# Calculated elastic constant C12, shear modulus, density and elastic constant C44 of crystals of two elements

We calculated the elastic constant C12, shear modulus, density and elastic constant C44 for 11 crystals of two elements with PET-OMat-S in UPET, and the results are listed below.

```
crystal              C12 (GPa)  shear modulus (GPa)  density (g/cm³)  C44 (GPa)
WN (WC type)             232.0               136.79            15.85         87
TiMo3 (Pm-3n)            113.6                88.70             8.69         66
TaZn2 (cubic Laves)       93.2                87.34            11.52         84
SiGe (P6_3mc)             42.2                53.71             3.81         48
ScPd5 (F-43m)            112.7                51.05             9.54         58
YPd3 (Cu3Au type)         99.5                48.01             9.65         64
Zn8Co5 (I-43m)            97.0                43.26             8.17         47
LaP (rock salt)           26.3                40.35             5.09         29
SrSi2 (P4_332)            45.8                29.98             3.38         41
Au2Bi (cubic Laves)       88.1                26.88            15.19         29
SnS (rock salt)           15.1                24.27             5.01         12
```

The highest elastic constant C12 belongs to WN (232.0 GPa), and the lowest to SnS (15.1 GPa). Crystals with a higher elastic constant C12 mostly have a higher elastic constant C44 as well. The trend is not followed by ScPd5 and TaZn2. The elastic constant C12 of ScPd5 is higher (112.7 GPa, against 93.2 GPa for TaZn2), while the elastic constant C44 of ScPd5, at 58 GPa, is lower than the 84 GPa of TaZn2. Au2Bi and SiGe are another exception: Au2Bi has the higher elastic constant C12 (88.1 GPa against 42.2 GPa), yet its elastic constant C44 is lower than that of SiGe (29 GPa against 48 GPa).